For 15 crystals of three elements, the transverse speed of sound and minimum optical phonon frequency were calculated with r2SCAN in the unnamed plane-wave code and collected in the table below. Mean atomic masses were taken from the formulas, not from the calculations.

```
crystal   structure  transverse speed of sound (km/s)  mean atomic mass (u)  min. optical phonon at Γ (cm⁻¹)
TaWMo2        F-43m                              2.85                   139                            188.3
InAg2Au       P-3m1                              1.12                   132                             46.7
Pb2SeS       P4/mmm                              1.97                   131                            -43.8
GePb4C3       P-43m                              2.03                   117                             58.2
La5As4P        Immm                              2.77                   103                             66.8
Ta2WN3          R32                              3.76                    98                            164.7
CuAgSn       I4/mmm                              1.41                    97                             65.2
TiTaGe2      P4/mmm                              2.66                    94                             71.4
LaGa3Rh        I4mm                              2.06                    90                             70.2
Co3Ni2Pt   I4_1/amd                              3.04                    82                             91.3
ScIrSi3        I4mm                              2.63                    64                             88.5
TaSiC2          R3m                              3.65                    58                            152.9
Mg2Ni3N        R-3m                              3.05                    40                           -304.5
ZrV2C3       I4/mmm                              5.45                    38                            201.8
Al3GaO6         R-3                              5.37                    25                            178.6
```

The transverse speed of sound was highest for ZrV2C3 and lowest for InAg2Au, with values of 5.45 km/s and 1.12 km/s. Where the minimum optical phonon frequency was higher, the transverse speed of sound was mostly higher too. An example that did not follow was LaGa3Rh against Mg2Ni3N. The minimum optical phonon frequency was 70.2 cm⁻¹ for LaGa3Rh and -304.5 cm⁻¹ for Mg2Ni3N, yet the transverse speed of sound of LaGa3Rh (2.06 km/s) was lower than that of Mg2Ni3N (3.05 km/s). Likewise, TaWMo2 had a higher minimum optical phonon frequency than TaSiC2, 188.3 cm⁻¹ compared with 152.9 cm⁻¹. Its transverse speed of sound, at 2.85 km/s, was nevertheless lower than the 3.65 km/s recorded for TaSiC2.

A negative frequency in the phonon table stood for an imaginary one, which meant that the structure was not stable in this form.